Calculated band gap, density and mean nearest-neighbour distance of crystals of space group Cm

Calculated values (PBE, VASP 6.6.1) of the band gap, density and mean nearest-neighbour distance for 13 crystals of space group Cm follow. Unlike the other columns, the mean atomic mass needs no calculation beyond the formula.

```
crystal       mean atomic mass (u)  band gap (eV)  density (g/cm³)  mean nearest-neighbour distance (Å)
Ga2B3Sb2N3                      46          0.000            5.594                                1.759
YAl4InN6                        33          2.226            4.416                                1.954
ZrTa2CdO8                       58          3.227            7.100                                1.976
AlIn3P2N2                       58          0.000            5.006                                2.182
Ga2In4As3N3                     72          0.000            5.890                                2.239
Si6Ge2Sn3C                      57          0.000            4.491                                2.321
Al5Ga3Sb2As6                    65          0.564            4.282                                2.509
Al4Sb3P                         63          0.633            3.791                                2.544
AlIn4BiP4                       82          0.000            4.954                                2.546
Cd5Te2Se2S                     101          0.383            5.325                                2.677
Ga2In3Sb4As                    105          0.000            5.360                                2.690
In5Sb2As3                      104          0.000            5.365                                2.719
GaIn2Sb3                       111          0.000            5.368                                2.769
```

The largest mean nearest-neighbour distance in the table belongs to GaIn2Sb3 (2.769 Å), the smallest to Ga2B3Sb2N3 (1.759 Å). Where the mean nearest-neighbour distance is larger, the mean atomic mass is mostly higher too. Al4Sb3P goes against this: its mean nearest-neighbour distance is larger than that of Ga2In4As3N3 (2.544 Å against 2.239 Å), yet its mean atomic mass is lower (63 u against 72 u). Measured band gaps are usually larger than those calculated with PBE.